Maximum shift of a host atom and defect formation energy across a set of nitrogen interstitials

The table below lists the maximum shift of a host atom and defect formation energy of 7 nitrogen interstitials. All values were calculated with PET-MAD-S 1.6 in UPET.

```
crystal   crystal structure                                                                   defect  max. shift of a host atom (Å)  defect formation energy (eV)
Al4In                I4/mmm                                         N interstitial, cell of 26 atoms                          0.211                         -0.84
Nb2InC             P6_3/mmc                                         N interstitial, cell of 33 atoms                          0.225                          0.55
Nb                      bcc                                         N interstitial, cell of 33 atoms                          0.406                         -2.76
AlNiCu                 I4mm                                         N interstitial, cell of 28 atoms                          0.448                          1.41
MoAs               P6_3/mmc                                         N interstitial, cell of 33 atoms                          0.471                          1.44
HfTa3C4                R-3m  N interstitial, +3% biaxial strain in the (111) plane, cell of 33 atoms                          0.514                          2.29
Al3InPN3                 Cm                                         N interstitial, cell of 25 atoms                          0.913                          1.36
```

Crystals with a higher defect formation energy mostly have a larger maximum shift of a host atom as well, although this is a tendency and not a strict rule. An exception is the N interstitial in MoAs: its defect formation energy is higher than that of the N interstitial in Al3InPN3 (1.44 eV against 1.36 eV), yet its maximum shift of a host atom is smaller (0.471 Å against 0.913 Å). The defect formation energy ranges from -2.76 eV for the N interstitial in Nb up to 2.29 eV for the N interstitial in HfTa3C4. Here the defects carry no charge, and the energies assume that atoms are exchanged with the pure elements.